## Defect formation energy and maximum shift of a host atom of point defects in crystals that contain selenium

Here we have 13 point defects in crystals that contain selenium, and for each one the table lists the defect formation energy and maximum shift of a host atom, all calculated with SevenNet-l3i5 in SevenNet.

```
crystal        crystal structure                                                              defect  defect formation energy (eV)  max. shift of a host atom (Å)
CdHgTeSe                    Pmm2                                        Se vacancy, cell of 31 atoms                           1.9                            1.1
LiGaSeS                     P3m1                                         S vacancy, cell of 35 atoms                           1.4                            0.4
SnSe2                          –                                 Se vacancy, sheet, cell of 35 atoms                          −0.4                            0.3
Zn6SeS5                     P3m1                          Zn vacancy (site 5 of 6), cell of 35 atoms                           3.1                            0.3
SnPbSe2                   P4/nmm                                    H interstitial, cell of 33 atoms                           0.8                            0.3
Ca6SeSO4                   P-3m1                  Ca vacancy (next to 3 O and 3 S), cell of 35 atoms                           4.9                            0.2
NaSbTeSe                     R3m                                 Se-on-Sb antisite, cell of 28 atoms                           0.9                            0.2
Mg2Zn3SeS4                   R3m                    Se-on-S antisite (site 2 of 4), cell of 30 atoms                           0.2                            0.1
Mo4Te4SeS3                     –    Mo vacancy (next to 2 S, 1 Se and 3 Te), sheet, cell of 35 atoms                           2.6                            0.1
Sc2Te2Se                       –                          Te-on-Se antisite, sheet, cell of 35 atoms                           1.0                            0.1
Sb4Te5Se                      Cm                   Te-on-Sb antisite (site 3 of 4), cell of 30 atoms                           0.6                            0.1
InBi2SbTe3Se3                  –  Sb-on-Bi antisite (next to 4 Se and 2 Te), sheet, cell of 20 atoms                           0.3                            0.1
Ge2Sn2Se3S                   R3m                                  Sn-on-S antisite, cell of 32 atoms                           1.5                            0.1
```

If we look down the defect formation energy column, the Ca vacancy in Ca6SeSO4 has the highest defect formation energy, 4.9 eV, while the Se vacancy in SnSe2 has the lowest defect formation energy, −0.4 eV. As for defect formation energy and maximum shift of a host atom, I can't see a clear link between them in these numbers.